Maximum gap near the Fermi level and distance to the site's neighbours of point defects in crystals that contain silicon

I ran 9 point defects in crystals that contain silicon through VASP 6.6.1 at the r2SCAN level. The table gives their maximum gap near the Fermi level and distance to the site's neighbours.

| crystal | crystal structure | defect | max. gap near the Fermi level (eV) | mean distance to neighbours (Å) |
|---|---|---|---|---|
| Si7Ge4Sn | Cm | Al-doped, cell of 36 atoms | 0.3 | 2.429 |
| Si5Ge7 | P3m1 | In-doped, cell of 36 atoms | 0.6 | 2.552 |
| Si5SnC6 | P3m1 | 4.17% N | 1.0 | 1.947 |
| SiC | I-4m2 | 25% B, +0.5% biaxial strain in the (001) plane | 1.2 | 1.969 |
| Si5GeSnC5 | R3 | In-doped, cell of 24 atoms | 1.3 | 2.160 |
| SiGe5C6 | P31m | B-doped, cell of 36 atoms | 2.5 | 1.997 |
| Si3N4 | Fd-3m | 16.7% Sb | 2.5 | 2.004 |
| KAlSiO4 | P31c | 25% Ba | 4.3 | 2.951 |
| Sc2Si2O7 | C2/m | Sr-doped, cell of 33 atoms | 4.9 | 2.527 |

- Of all these crystals, KAlSiO4 with 25% Ba has the largest distance to the site's neighbours and Si5SnC6 with 4.17% N the smallest. The values are 2.951 Å and 1.947 Å.
- I looked for a relation between maximum gap near the Fermi level and distance to the site's neighbours. In this table there isn't a clear one.
- I split the table. The 4 crystals that contain carbon average 2.018 Å in distance to the site's neighbours. The remaining ones average 2.493 Å.